Volume per atom, density and density of states near the Fermi level of crystals that contain thorium

Values of volume per atom, density and density of states near the Fermi level are given for 11 crystals that contain thorium. All were obtained from MS2 calculations performed with VASP.

```
crystal            volume per atom (Å³)  density (g/cm³)  DOS within 0.2 eV of the Fermi level (states/eV per atom)
ThCo2H2 (P6/mmm)                   10.8            10.79                                                       0.65
ThS (rock salt)                    22.8             9.60                                                       0.60
ThNi2H2 (P6/mmm)                   11.0            10.60                                                       0.57
ThRu2Pb2 (I4/mmm)                  22.2            12.72                                                       0.49
ThC (rock salt)                    18.7            10.82                                                       0.47
ThCu2H2 (P6/mmm)                   11.9            10.09                                                       0.47
ThRu2Si2 (I4/mmm)                  16.9             9.64                                                       0.47
ThRu2Sn2 (I4/mmm)                  21.1            10.58                                                       0.46
ThN (rock salt)                    16.9            12.11                                                       0.46
ThRu2Ge2 (I4/mmm)                  17.9            10.76                                                       0.45
ThGa2Ru2 (I4/mmm)                  17.7            10.74                                                       0.42
```

The largest and smallest values of the volume per atom are those of ThS (22.8 Å³) and ThCo2H2 (10.8 Å³). For these crystals, the density of states near the Fermi level and the volume per atom appear unrelated.

Among the crystals, the 3 that contain hydrogen average 11.2 Å³ in volume per atom, against 19.3 Å³ for the remainder. For ThRu2Si2 16.9 Å³, ThRu2Ge2 17.9 Å³, ThRu2Sn2 21.1 Å³, ThRu2Pb2 22.2 Å³, which differ only in one element taken from successive periods of the same group, the volume per atom increases steadily.